Maximum zone-centre phonon frequency without LO shift and basal-plane phonon-limited resistivity at 300 K of crystals that contain nitrogen

This table covers 8 crystals that contain nitrogen and gives maximum zone-centre phonon frequency without LO shift and basal-plane phonon-limited resistivity at 300 K for each. The values come from PBEsol calculations run in the unnamed code.

| crystal | structure | max. phonon at Γ, no LO shift (cm⁻¹) | basal-plane phonon-limited resistivity at 300 K (μΩ cm) |
|---|---|---|---|
| B4PN3 | P3m1 | 1121 | 25.7 |
| TiMo3CN3 | P3m1 | 697 | 47.8 |
| Ti3CN2 | P-3m1 | 665 | 15.4 |
| TiVN | P4/nmm | 646 | 13.1 |
| Hf3CN2 | P-3m1 | 611 | 12.1 |
| Zr3CN2 | P-3m1 | 581 | 13.7 |
| Sc2ZrN3 | P-3m1 | 575 | 13.5 |
| Sc2HfN3 | P-3m1 | 562 | 11.2 |

The basal-plane phonon-limited resistivity at 300 K of TiMo3CN3 is the highest here, at 47.8 μΩ cm. That of Sc2HfN3 is the lowest, at 11.2 μΩ cm. Crystals with a higher maximum zone-centre phonon frequency without LO shift tend to have a higher basal-plane phonon-limited resistivity at 300 K. Exceptions exist. Take TiVN: its maximum zone-centre phonon frequency without LO shift, 646 cm⁻¹, is higher than that of Zr3CN2, 581 cm⁻¹. Yet its basal-plane phonon-limited resistivity at 300 K, 13.1 μΩ cm, is lower than that of Zr3CN2, 13.7 μΩ cm. Going down a group gives Ti3CN2 15.4 μΩ cm, Zr3CN2 13.7 μΩ cm, Hf3CN2 12.1 μΩ cm. The basal-plane phonon-limited resistivity at 300 K goes down every time.